### Table of crystals of three elements with Fermi velocity and mean nearest-neighbour distance

The following table holds Fermi velocity and mean nearest-neighbour distance of 13 crystals of three elements, as computed with r2SCAN in the unnamed code.

| crystal | structure | mean Fermi velocity (×10⁵ m/s) | mean nearest-neighbour distance (Å) |
|---|---|---|---|
| Zr2TiIn | P4/mmm | 2.961 | 3.04 |
| AgPtW2 | Pmm2 | 4.384 | 2.73 |
| AgRhIr2 | P3m1 | 4.672 | 2.69 |
| InNiAg | I4mm | 6.973 | 2.66 |
| ZrTiGe2 | R-3m | 4.331 | 2.63 |
| MnAlCu2 | Heusler | 8.379 | 2.56 |
| Al2CoNi | Heusler | 8.814 | 2.48 |
| FeCoNi2 | F-43m | 2.841 | 2.43 |
| Mn2FeNi | P4/mmm | 2.828 | 2.42 |
| W2SiC | P-6m2 | 5.147 | 2.30 |
| ZrGeN2 | P4/mmm | 7.009 | 2.29 |
| HfMoC | P3m1 | 2.138 | 2.18 |
| SiSn2C | R3m | 3.932 | 2.16 |

We find no clear link between the Fermi velocity and the mean nearest-neighbour distance for these crystals. The mean nearest-neighbour distance is largest for Zr2TiIn (3.04 Å) and smallest for SiSn2C (2.16 Å).